**Volume per atom and density of crystals of space group R3m**

The volume per atom and density of 14 crystals of space group R3m in this table come from RPBE calculations in SIESTA 5.4.2. The atomic mass column is taken from the chemical formula alone.

| crystal | mean atomic mass (u) | volume per atom (Å³) | density (g/cm³) |
|---|---|---|---|
| Cd6HgTe7 | 126 | 38.1 | 5.503 |
| Cd2TeS | 96 | 32.4 | 4.924 |
| ZnHgTeSe | 118 | 31.9 | 6.158 |
| BaPbSO | 98 | 26.0 | 6.262 |
| AlGa3P4 | 45 | 21.7 | 3.448 |
| InBP2 | 47 | 19.2 | 4.053 |
| GeSn6C9 | 56 | 15.9 | 5.834 |
| HfTaC | 124 | 15.4 | 13.362 |
| TiTaC | 80 | 13.9 | 9.592 |
| K2TaNbO6 | 45 | 13.6 | 5.458 |
| ZrSi3C4 | 28 | 12.1 | 3.819 |
| HfSi3C4 | 39 | 12.1 | 5.339 |
| TiSi3C4 | 23 | 11.4 | 3.281 |
| AlGaO3 | 29 | 10.1 | 4.764 |

Density ranges from 3.281 g/cm³ for TiSi3C4 to 13.362 g/cm³ for HfTaC. Crystals with a higher density mostly have a higher mean atomic mass as well. Compare TiTaC and Cd6HgTe7: the density is higher for TiTaC (9.592 g/cm³, against 5.503 g/cm³), but the mean atomic mass is lower (80 u, against 126 u). Cd6HgTe7 is less dense than TiTaC because its atoms take up more room (38.1 Å³ against 13.9 Å³ per atom). This more than offsets their greater mass. TiSi3C4 3.281 g/cm³, ZrSi3C4 3.819 g/cm³, HfSi3C4 5.339 g/cm³: only one element changes, down the group, and the density grows with each step. The density barely separates Cd6HgTe7 from K2TaNbO6 (5.503 g/cm³, 5.458 g/cm³). The mean atomic mass does: 126 u for Cd6HgTe7, 45 u for K2TaNbO6.